**Calculated band gaps of crystals of space group R-3m**

Below are the band gaps of 12 crystals of space group R-3m. The values come from LDA calculations done in GPAW 26.7.0, not from measurement. The relaxation of the structures was carried out with r2SCAN, before the calculations reported here. Keep in mind that the mean atomic mass comes from the formula alone, not from the calculations.

```
crystal     mean atomic mass (u)  band gap (eV)
Zn2AlGa3O8                    35            2.9
NaNbN2                        36            1.0
CdCN2                         38            2.2
MgHfN2                        58            1.1
HfSnO4                        60            2.3
CaHfN2                        62            0.4
HfZn3Al3                      65            0.0
Ga                            70            0.0
SrHfN2                        74            0.2
CuBiSe2                      108            0.0
TaMo                         138            0.0
Ta2W4Mo                      170            0.0
```

In most cases, the crystal with the larger band gap has the lower mean atomic mass. Against the tendency, the mean atomic mass of HfSnO4 is higher than that of NaNbN2 (60 u against 36 u), even though HfSnO4 has the larger band gap (2.3 eV against 1.0 eV). The series MgHfN2 1.1 eV, CaHfN2 0.4 eV, SrHfN2 0.2 eV replaces one element by the next heavier member of its group, and the band gap drops each time.